Calculated with PBEsol in Quantum ESPRESSO: formation energy and Debye temperature of 11 crystals with the Heusler structure. Unlike the other columns, the mean atomic mass needs no calculation. The formula fixes it.

| crystal | mean atomic mass (u) | formation energy (eV/atom) | elastic Debye temperature (K) |
|---|---|---|---|
| NaLi2As | 27.95 | −0.60 | 397 |
| BeAlCo2 | 38.47 | −0.41 | 666 |
| VAlFe2 | 47.40 | −0.46 | 679 |
| VGaFe2 | 58.09 | −0.35 | 585 |
| VInFe2 | 69.36 | 0.05 | 451 |
| ScAlPd2 | 71.19 | −0.96 | 321 |
| Ca2AgSb | 77.45 | −0.70 | 264 |
| TiV2W | 83.40 | −0.01 | 333 |
| Cs2IBr | 118.16 | −1.80 | 116 |
| YPd2Pb | 127.24 | −0.72 | 194 |
| IrWGe2 | 130.33 | 0.11 | 297 |

VAlFe2 has the highest Debye temperature in the table, 679 K. Cs2IBr has the lowest, 116 K. Crystals with a higher mean atomic mass mostly have a lower Debye temperature. VAlFe2 and NaLi2As go against this. VAlFe2 has the higher mean atomic mass (47.40 u against 27.95 u), yet its Debye temperature is higher: 679 K against 397 K. Only one element changes in the series VAlFe2 679 K, VGaFe2 585 K, VInFe2 451 K. The Debye temperature falls at every step down the group.